## Computed formation energy, mean nearest-neighbour distance and density of states near the Fermi level for a set of crystals of three elements

The following table gives 14 crystals of three elements together with their formation energy, mean nearest-neighbour distance and density of states near the Fermi level, as obtained from r2SCAN calculations run in VASP.

| crystal | formation energy (eV/atom) | mean nearest-neighbour distance (Å) | DOS within 0.2 eV of the Fermi level (states/eV per atom) |
|---|---|---|---|
| PrGaO3 (cubic perovskite) | -2.86 | 2.0845 | 1.465 |
| ZrHf4C5 (I4/mmm) | -1.15 | 2.3123 | 0.114 |
| ThBiTe (P4/nmm) | -1.08 | 3.2684 | 0.461 |
| ZrSnSe4 (Cmmm) | -0.83 | 2.6538 | 0.145 |
| Hf5Si4N (R-3m) | -0.72 | 2.5620 | 0.405 |
| Al3CuRu (I4mm) | -0.48 | 2.5554 | 0.232 |
| ScAlSb2 (P4/mmm) | -0.46 | 2.8879 | 0.353 |
| Ta2Nb3As5 (R-3m) | -0.23 | 2.5917 | 0.748 |
| La2CuAg (P4/mmm) | -0.20 | 3.1905 | 0.889 |
| NaAsTe2 (P4/mbm) | -0.17 | 2.9280 | 0.702 |
| AlNi4Ge3 (Im-3m) | -0.16 | 2.5149 | 0.379 |
| NbNi6Mo (P-6m2) | -0.14 | 2.5016 | 0.659 |
| Cu2PdSn (P-6m2) | 0.09 | 2.4962 | 0.437 |
| GeSnPb (Imm2) | 0.15 | 2.7181 | 0.119 |

The density of states near the Fermi level ranges from 0.114 states/eV per atom for ZrHf4C5 up to 1.465 states/eV per atom for PrGaO3. In this table the density of states near the Fermi level and the mean nearest-neighbour distance show no clear relation to each other. Taking the mean density of states near the Fermi level of the 3 crystals that contain tin gives 0.234 states/eV per atom, and the same mean for all the others gives 0.582 states/eV per atom.